Calculations with RPBE, run in GPAW, provide the ionisation energy, minimum direct gap and electron affinity of the 7 films that contain selenium below. The calculations use crystal structures relaxed beforehand with another method, r2SCAN.

| crystal | crystal structure | film | ionisation energy (eV) | minimum direct gap (eV) | electron affinity (eV) |
|---|---|---|---|---|---|
| HfTiSe4(010) | P2_1/m | 7.7 Å | 5.8 | 0.9 | 5.016 |
| ZnHgSe2(11-20) | P3m1 | 4.1 Å | 5.6 | 2.2 | 3.420 |
| HfSe2(001) | P2_1/c | 13.2 Å | 5.2 | 1.1 | 4.228 |
| Hg2TeSe(11-20) | R3m | 9.1 Å | 5.0 | 0.8 | 4.169 |
| Li2Se(110) | antifluorite | 4.3 Å | 4.8 | 3.8 | 1.052 |
| PbSe(110) | rock salt | 8.8 Å | 4.5 | 1.2 | 3.333 |
| SnPb2Se3(100) | Immm | 4.3 Å | 4.4 | 1.6 | 2.999 |

The minimum direct gap ranges from 0.8 eV for Hg2TeSe(11-20) to 3.8 eV for Li2Se(110). In most pairs of crystals, the one with the larger electron affinity has the smaller minimum direct gap. Compared with Hg2TeSe(11-20), HfTiSe4(010) has a larger electron affinity (5.016 eV against 4.169 eV) and still a minimum direct gap that is larger (0.9 eV against 0.8 eV).